Table of mean nearest-neighbour distance and density for crystals of space group R3m

For 15 crystals of space group R3m, we calculated the mean nearest-neighbour distance and density with PBEsol in VASP 6.6.1, and the results are listed in the table. The mean atomic mass follows from the formula of each crystal and was not calculated.

| crystal | mean atomic mass (u) | mean nearest-neighbour distance (Å) | density (g/cm³) |
|---|---|---|---|
| BiSb7 | 133 | 2.94 | 7.176 |
| Zn2Pb3SeS4 | 96 | 2.70 | 7.219 |
| CsLiTaNbO6 | 51 | 2.00 | 6.316 |
| Cd3Cu2P10 | 52 | 2.27 | 4.544 |
| GaBSbP | 58 | 2.18 | 5.425 |
| Li3Nb2Ir3B | 88 | 2.16 | 11.381 |
| CaTiO2F2 | 26 | 2.07 | 3.928 |
| CaTiO3 | 27 | 1.98 | 3.928 |
| Ga6InSb5As2 | 92 | 2.59 | 5.528 |
| ZnHg4Te5 | 151 | 2.76 | 7.521 |
| NbSi4C5 | 27 | 1.91 | 3.986 |
| B3Sb2N5 | 35 | 1.72 | 6.082 |
| Al7GaAu4 | 87 | 2.60 | 8.028 |
| Zr2Hf2N3 | 83 | 2.24 | 10.435 |
| TiWPC | 69 | 2.21 | 9.146 |

You will see that mean atomic mass and mean nearest-neighbour distance tend to rise together: where the mean atomic mass is higher, the mean nearest-neighbour distance is mostly larger as well. The tendency does not hold everywhere. Take Li3Nb2Ir3B and Cd3Cu2P10: Li3Nb2Ir3B has the higher mean atomic mass, 88 u against 52 u, but its mean nearest-neighbour distance of 2.16 Å is smaller than the 2.27 Å of Cd3Cu2P10.

B3Sb2N5 and CaTiO2F2 form another exception. B3Sb2N5 has the higher mean atomic mass (35 u against 26 u), yet its mean nearest-neighbour distance is smaller, with 1.72 Å compared with 2.07 Å for CaTiO2F2. The mean nearest-neighbour distance runs from 1.72 Å for B3Sb2N5 up to 2.94 Å for BiSb7.